For 8 films with (110) faces, the surface energy and work function were computed at the r2SCAN level with the unnamed code. The values are given in the table.

| crystal | crystal structure | film | surface energy (J/m²) | work function (eV) |
|---|---|---|---|---|
| Ta2CN(110) | Cmc2_1 | 4.1 Å | 2.81 | 3.045 |
| TiSi(110) | Pnma | 4.7 Å | 1.87 | 4.418 |
| TiAlCoRu(110) | F-43m | 10.4 Å | 2.78 | 4.486 |
| Al5Co2NiIr2(110) | P2/m | 5.3 Å | 2.73 | 4.499 |
| Nb8Sn(110) | I4/mmm | 13.9 Å | 2.61 | 4.542 |
| BaB6(110) | Pm-3m | 15.0 Å | 2.76 | 4.578 |
| PtSi(110) | Pnma | 6.1 Å | 1.55 | 4.946 |
| RuO2(110) | rutile | 9.5 Å | 1.45 | 5.428 |

In general, a higher surface energy went together with a smaller work function, although not in every case. The tendency did not hold for BaB6(110) compared with TiSi(110): with a higher surface energy (2.76 J/m² against 1.87 J/m²), BaB6(110) had a larger work function, 4.578 eV against 4.418 eV. A close match in surface energy between Ta2CN(110) (2.81 J/m²) and BaB6(110) (2.76 J/m²) was not reflected in the work function, which was 3.045 eV and 4.578 eV, respectively. Of the crystals listed, Ta2CN(110) had the highest surface energy (2.81 J/m²) and RuO2(110) the lowest (1.45 J/m²).